### Density of states near the Fermi level and mean nearest-neighbour distance for a set of crystals of space group Pm-3

The table lists the density of states near the Fermi level and mean nearest-neighbour distance of 11 crystals of space group Pm-3, calculated with PBEsol in VASP. Of the listed quantities, the mean atomic mass is the one that does not depend on the calculations, since the formula determines it.

| crystal | DOS within 0.2 eV of the Fermi level (states/eV per atom) | mean atomic mass (u) | mean nearest-neighbour distance (Å) |
|---|---|---|---|
| V6GaSi | 1.619 | 50 | 2.3559 |
| V6AlGe | 1.670 | 51 | 2.4226 |
| V6CoNi | 1.056 | 53 | 2.3602 |
| V6FePd | 0.812 | 58 | 2.3567 |
| Nb6AlGa | 1.381 | 82 | 2.6162 |
| CoRhMo6 | 1.224 | 92 | 2.4887 |
| Nb6GaIn | 1.432 | 93 | 2.6152 |
| CoPtW6 | 1.108 | 170 | 2.5159 |
| CuPtW6 | 0.885 | 170 | 2.5320 |
| Ta6AuPd | 1.198 | 174 | 2.6418 |
| Ta7Ir | 0.850 | 182 | 2.6450 |

The mean atomic mass mostly follows the mean nearest-neighbour distance: crystals with a larger mean nearest-neighbour distance generally show a higher mean atomic mass. The trend does not hold for Nb6AlGa and CoPtW6. Although Nb6AlGa has the larger mean nearest-neighbour distance, 2.6162 Å compared with 2.5159 Å, its mean atomic mass of 82 u is lower than that of CoPtW6, 170 u. No crystal in the table has a mean nearest-neighbour distance above that of Ta7Ir, which is 2.6450 Å, and none has one below that of V6GaSi, which is 2.3559 Å.